**Crystals of two elements and their densities of states near the Fermi level**

For 7 crystals of two elements, we calculated the densities of states near the Fermi level with AM05 as implemented in Quantum ESPRESSO. The calculations used structures that had previously been relaxed with PBEsol. The calculations do not provide the mean atomic mass. It is obtained from the formula of each crystal.

```
crystal    structure  DOS within 0.2 eV of the Fermi level (states/eV per atom)  mean atomic mass (u)
WO2           rutile                                                      0.253                    72
Al3Sn         I4/mmm                                                      0.434                    50
W3Mo2           Fmmm                                                      0.531                   149
CuMo          P4/nmm                                                      0.577                    80
HfNi2    cubic Laves                                                      0.633                    99
La2Sb         I4/mmm                                                      1.282                   133
PtIr          P4/mmm                                                      1.371                   194
```

There is a tendency for the mean atomic mass to be higher where the density of states near the Fermi level is higher. HfNi2 and W3Mo2 run against this tendency. HfNi2 has the higher density of states near the Fermi level of the two (0.633 states/eV per atom against 0.531 states/eV per atom), yet its mean atomic mass is lower (99 u against 149 u). Of all crystals listed, PtIr has the highest density of states near the Fermi level (1.371 states/eV per atom), while WO2 has the lowest density of states near the Fermi level (0.253 states/eV per atom).